Here are calculated density and effective hole mass for 16 crystals that contain fluorine. The calculations were done with r2SCAN in the unnamed plane-wave code.

| crystal | structure | density (g/cm³) | hole mass (mₑ) |
|---|---|---|---|
| Sn2Pb2N3F3 | Pmmm | 8.515 | 0.353 |
| PbF2 | Pnma | 8.502 | 1.766 |
| BaCdBiF | P4/nmm | 7.356 | 0.282 |
| La4N3F3 | P2/m | 6.130 | 1.563 |
| Cd2HF3 | Pn-3m | 6.123 | 0.842 |
| Cd2H3F | Pn-3m | 5.850 | 0.378 |
| La2HSeSF | P-6m2 | 5.729 | 1.805 |
| BaF2 | Pnma | 5.429 | 2.377 |
| In2CdF4 | I4/mmm | 5.327 | 2.305 |
| MnIn2F4 | I4/mmm | 4.964 | 1.202 |
| CaZn3F8 | Pm-3m | 4.855 | 2.135 |
| NiF2 | rutile | 4.854 | 6.117 |
| CsF | rock salt | 4.643 | 1.974 |
| SrMnF6 | R-3m | 4.309 | 4.260 |
| Ca3ZnF8 | Pm-3m | 3.708 | 3.049 |
| SrCa2F6 | P-3m1 | 3.630 | 2.567 |

Of all entries, Sn2Pb2N3F3 has the highest density, at 8.515 g/cm³, and SrCa2F6 has the lowest, at 3.630 g/cm³. Where the effective hole mass is larger, the density is usually lower.

One exception is PbF2: its effective hole mass is larger than that of Cd2H3F (1.766 mₑ against 0.378 mₑ), yet its density is higher (8.502 g/cm³ against 5.850 g/cm³). Averaged over the 3 crystals that contain calcium, the density is 4.064 g/cm³, against 5.979 g/cm³ for the rest.